All values in the table come from PBE+D3(BJ) calculations in VASP 6.6.1, and they cover the band gap and mean nearest-neighbour distance of 8 crystals of space group P-1.

```
crystal	band gap (eV)	mean nearest-neighbour distance (Å)
Hf3Se2S4	0.625	2.56
Sb4Te3Se3	0.000	2.88
ZrTiCl8	2.516	2.33
ReSeS	1.084	2.41
Mg2BrCl3	5.088	2.53
In2SeS	0.711	2.60
LiH4C3N3O4	4.643	1.21
GeSnSe4	0.000	2.62
```

On the whole, the mean nearest-neighbour distance falls as the band gap rises in this table. Against this, Mg2BrCl3 has a larger band gap than ZrTiCl8 (5.088 eV against 2.516 eV), while its mean nearest-neighbour distance is larger: 2.53 Å against 2.33 Å. The largest mean nearest-neighbour distance belongs to Sb4Te3Se3 (2.88 Å), while LiH4C3N3O4 has the smallest (1.21 Å).

Compared with measurements, band gaps from PBE+D3(BJ) are usually on the small side.